For 15 crystals of three elements we calculated the minimum direct gaps with AM05, using SIESTA 5.4.2, and the results are collected in the table below. Before the calculations, the structures were relaxed with a different method, HSE06. The mean atomic mass listed in the table is taken from the formula rather than from the calculations.

| crystal | structure | mean atomic mass (u) | minimum direct gap (eV) |
|---|---|---|---|
| GaAgTe2 | I-42d | 108.20 | 0.400 |
| Ga2TeSe2 | P1 | 85.00 | 1.186 |
| Al2TeSe2 | P1 | 67.90 | 2.191 |
| Sr3SiO | Pnma | 61.39 | 0.265 |
| Ag2MoO4 | spinel | 53.67 | 1.976 |
| InAlN2 | Pna2_1 | 42.45 | 1.749 |
| AlAgO2 | P6_3/mmc | 41.71 | 2.517 |
| HfTi3O8 | Immm | 37.51 | 2.158 |
| AlCuO2 | R-3m | 30.63 | 2.647 |
| GaBN2 | P3m1 | 27.14 | 3.635 |
| ScVO4 | I4_1/amd | 26.65 | 2.642 |
| Ca2PN3 | Cmce | 25.53 | 2.555 |
| Mg2PN3 | Cmc2_1 | 20.27 | 4.432 |
| MgSiO3 | R-3 | 20.08 | 6.333 |
| Li2CO3 | P6_3/mcm | 12.31 | 4.192 |

As a rule, though not in every case, the crystals with a higher mean atomic mass are those with a smaller minimum direct gap. A counterexample is Al2TeSe2, whose mean atomic mass (67.90 u) is higher than that of InAlN2 (42.45 u) but whose minimum direct gap (2.191 eV) is larger than the value for InAlN2 (1.749 eV). The comparison of Ga2TeSe2 and Sr3SiO does not fit the tendency either, since Ga2TeSe2 has the higher mean atomic mass, 85.00 u against 61.39 u, while its minimum direct gap is larger, 1.186 eV against 0.265 eV for Sr3SiO.